**Computed formation energy, density of states near the Fermi level and volume per atom across crystals that contain tantalum**

The calculations used rev-vdW-DF2 in VASP and cover 9 crystals that contain tantalum. For each, the table gives the formation energy, density of states near the Fermi level and volume per atom.

| crystal | structure | formation energy (eV/atom) | DOS within 0.2 eV of the Fermi level (states/eV per atom) | volume per atom (Å³) |
|---|---|---|---|---|
| TiTaTe2Se2 | P-6m2 | −0.6755 | 0.782 | 24.431 |
| TaMoTe4 | Pm | −0.2810 | 0.586 | 25.777 |
| TaMoTe4 | P-6m2 | −0.2749 | 0.560 | 26.072 |
| TaPtTe2S2 | P2/m | −0.4747 | 0.546 | 23.120 |
| TaFeTe4 | P2/m | −0.1440 | 0.515 | 25.697 |
| TaMoO4 | P-6m2 | −2.2415 | 0.489 | 11.947 |
| TaMoSe4 | P-6m2 | −0.7344 | 0.437 | 21.318 |
| TaMoS4 | P-6m2 | −1.1032 | 0.394 | 18.622 |
| TaSiC2 | Pmm2 | 0.4336 | 0.362 | 11.614 |

The density of states near the Fermi level is highest for TiTaTe2Se2 and lowest for TaSiC2. There is a tendency for the volume per atom to be larger where the density of states near the Fermi level is higher. A departure from this pattern appears for TiTaTe2Se2 and TaMoTe4 (P-6m2). The density of states near the Fermi level is higher for TiTaTe2Se2 (0.782 states/eV per atom) than for TaMoTe4 (P-6m2) (0.560 states/eV per atom), yet the volume per atom is smaller for TiTaTe2Se2 (24.431 Å³) than for TaMoTe4 (P-6m2) (26.072 Å³).